The table lists the minimum direct gap and formation energy of 20 crystals of space group R-3, as calculated at the PBEsol level with the unnamed plane-wave code. The mean atomic mass is not a result of the calculations but follows directly from the chemical formula.

| crystal | minimum direct gap (eV) | mean atomic mass (u) | formation energy (eV/atom) |
|---|---|---|---|
| ZnSnF6 | 3.8 | 37.26 | −2.4268 |
| MgSnO3 | 2.9 | 38.20 | −2.1604 |
| RbBiF6 | 3.1 | 51.05 | −2.2199 |
| GaInO3 | 1.9 | 46.51 | −1.7560 |
| Ga2O3 | 2.9 | 37.49 | −1.8633 |
| ScAl3O6 | 5.2 | 22.19 | −3.1145 |
| AlBiO3 | 3.4 | 56.79 | −2.1210 |
| HfCdO3 | 3.1 | 67.78 | −2.5299 |
| MgZrF6 | 6.9 | 28.69 | −3.6906 |
| SiPbB2O6 | 4.7 | 35.29 | −2.3048 |
| InCuC2O6 | 0.3 | 29.84 | −1.2719 |
| YCu3S3 | 1.3 | 53.67 | −0.9221 |
| NaBiO3 | 1.4 | 55.99 | −1.2087 |
| ScGaO3 | 4.4 | 32.54 | −2.7405 |
| La2MgSiO6 | 4.2 | 42.62 | −3.2560 |
| AlGaO3 | 4.2 | 28.94 | −2.5085 |
| TaNbH2O6 | 2.7 | 37.19 | −2.0314 |
| GaInF6 | 4.5 | 37.32 | −2.5690 |
| SrHfO3 | 4.6 | 62.82 | −3.3512 |
| Ba2ScBiO6 | 1.9 | 62.46 | −2.5228 |

The formation energy and the minimum direct gap are found to change in opposite directions in most cases. Not every pair fits. For AlBiO3 the formation energy is −2.1210 eV/atom and the minimum direct gap is 3.4 eV. For Ba2ScBiO6 they are −2.5228 eV/atom and 1.9 eV. The minimum direct gap of AlBiO3 is larger, although its formation energy is higher. A further exception is observed for SiPbB2O6 and La2MgSiO6: the formation energy of SiPbB2O6 is higher (−2.3048 eV/atom against −3.2560 eV/atom), but its minimum direct gap is larger than that of La2MgSiO6 (4.7 eV against 4.2 eV).